Results for lattice parameter c, phonon-limited electron mobility at 300 K and mean nearest-neighbour distance of crystals of space group R-3m that contain sulfur

In the table that follows, 10 crystals of space group R-3m that contain sulfur are listed together with their lattice parameter c, phonon-limited electron mobility at 300 K and mean nearest-neighbour distance, as calculated with r2SCAN in VASP. The mobility also draws on other calculations: HSE06 bands from VASP, and GGA electron–phonon couplings from Quantum ESPRESSO.

| crystal | c (Å) | electron mobility at 300 K (cm²/(V s)) | mean nearest-neighbour distance (Å) |
|---|---|---|---|
| Mg2TeS | 19.3721 | 164 | 2.7456 |
| InAuS2 | 21.9044 | 291 | 2.3678 |
| Sr2SeS | 21.3631 | 50 | 3.0651 |
| KScS2 | 21.7750 | 31 | 2.7487 |
| Sr2TeS | 22.2176 | 56 | 3.1409 |
| AlAuS2 | 21.4118 | 487 | 2.3253 |
| Ca2SeS | 20.1870 | 71 | 2.8953 |
| Ca2TeS | 21.0727 | 75 | 2.9756 |
| AlAgS2 | 21.8330 | 215 | 2.3688 |
| Mg2SeS | 18.4672 | 139 | 2.6484 |

The phonon-limited electron mobility at 300 K tends to be lower where the mean nearest-neighbour distance is larger. Comparison of Sr2TeS with KScS2 shows a departure from this pattern. The mean nearest-neighbour distance of Sr2TeS is larger (3.1409 Å compared with 2.7487 Å), whereas its phonon-limited electron mobility at 300 K is higher (56 cm²/(V s) compared with 31 cm²/(V s)).